This table lists 8 point defects in crystals that contain sulfur with their change in volume per atom and distance to the site's neighbours. All values were calculated with vdW-DF3-opt1 in Quantum ESPRESSO.

| crystal | crystal structure | defect | change in volume (%) | mean distance to neighbours (Å) |
|---|---|---|---|---|
| HfS2 | CdI2 type | Ni-doped, cell of 27 atoms | −1.774 | 2.340 |
| NbS3 | P-1 | 12.5% Zr | −0.647 | 2.617 |
| TiS2 | I4_1/amd | Nb-doped, cell of 24 atoms | −0.054 | 2.451 |
| WS2 | P6_3/mmc | Si-doped, cell of 24 atoms | 0.633 | 2.352 |
| CuInS2 | I-42d | 10% Pt | 0.737 | 2.365 |
| ZnHg3Se2S2 | Pmm2 | Br-doped, cell of 32 atoms | 1.642 | 2.890 |
| HgS | zinc blende | Cl-doped, cell of 32 atoms | 1.679 | 2.872 |
| SnS2 | I4_1/amd | Ca-doped, cell of 24 atoms | 2.545 | 2.793 |

- The largest change in volume per atom in the table belongs to Ca-doped SnS2, at 2.545 %, and the smallest to Ni-doped HfS2, at −1.774 %.
- On the whole, distance to the site's neighbours follows change in volume per atom: where the change in volume per atom is larger, the distance to the site's neighbours tends to be larger.
- For Si-doped WS2 and NbS3 with 12.5% Zr the tendency is reversed: change in volume per atom 0.633 % against −0.647 %, distance to the site's neighbours 2.352 Å against 2.617 Å, so Si-doped WS2 has the larger change in volume per atom but the smaller distance to the site's neighbours.